## Results for selenium-doped crystals: distance to the site's neighbours, maximum gap near the Fermi level and change in volume per atom

The table below contains 18 selenium-doped crystals, together with their distance to the site's neighbours, maximum gap near the Fermi level and change in volume per atom as calculated in the unnamed code with HSE06.

\begin{tabular}{lrrrrr}
\hline
crystal & crystal structure & defect & mean distance to neighbours (Å) & max. gap near the Fermi level (eV) & change in volume (\%) \\
\hline
MgSiO3 & Pnma & Se-doped, cell of 40 atoms & 2.277 & 5.5 & 6.3 \\
CaSnO3 & R-3 & Se-doped, cell of 40 atoms & 2.593 & 3.7 & 3.6 \\
MgTe & R3m & Se-doped, cell of 42 atoms & 2.622 & 3.3 & -1.2 \\
AlCuO2 & P6\_3/mmc & Se-doped, cell of 32 atoms & 2.103 & 1.1 & 5.2 \\
In7As4P3 & R3 & Se-doped, cell of 28 atoms & 2.747 & 0.6 & 2.4 \\
LiNbO3 & R3c & Se-doped, cell of 40 atoms & 2.015 & 2.1 & 0.2 \\
Ba3SiO5 & I4/mcm & Se-doped, cell of 36 atoms & 2.235 & 5.0 & 6.1 \\
CaSiO3 & cubic perovskite & Se-doped, cell of 40 atoms & 2.176 & 4.0 & 6.4 \\
SiN2 & Pa-3 & Se-doped, cell of 48 atoms & 2.054 & 3.2 & 2.6 \\
SiO2 & C2/c & Se-doped, cell of 24 atoms & 2.186 & 5.2 & 5.6 \\
AgInTe2 & I-42d & Se-doped, cell of 32 atoms & 2.676 & 1.0 & -1.2 \\
Ge3N4 & P6\_3/m & Se-doped, cell of 42 atoms & 1.965 & 2.3 & 0.7 \\
Sc2Ge2O7 & C2/m & Se-doped, cell of 33 atoms & 2.213 & 4.7 & 2.5 \\
GaN & zinc blende & Se-doped, cell of 32 atoms & 2.192 & 1.4 & 2.3 \\
Li2O & Pnma & Se-doped, cell of 48 atoms & 2.341 & 6.5 & 7.9 \\
AgCSN & Pnnm & Se-doped, cell of 64 atoms & 1.815 & 3.4 & 0.8 \\
BeO & P4\_2/mnm & Se-doped, cell of 32 atoms & 2.025 & 6.6 & 7.6 \\
TaGaO4 & P2/c & Se-doped, cell of 24 atoms & 2.397 & 3.1 & 6.6 \\
\hline
\end{tabular}

Of all crystals listed, Se-doped BeO has the largest maximum gap near the Fermi level (6.6 eV), while Se-doped In7As4P3 has the smallest (0.6 eV). Crystals with a larger change in volume per atom tend to have a larger maximum gap near the Fermi level as well. An exception is found in Se-doped AlCuO2 and Se-doped MgTe: although the change in volume per atom of Se-doped AlCuO2 is larger (5.2 % against -1.2 %), its maximum gap near the Fermi level is smaller than that of Se-doped MgTe (1.1 eV against 3.3 eV). Averaged over the 11 crystals that contain oxygen, the maximum gap near the Fermi level is 4.3 eV. For the remaining crystals the mean is 2.2 eV.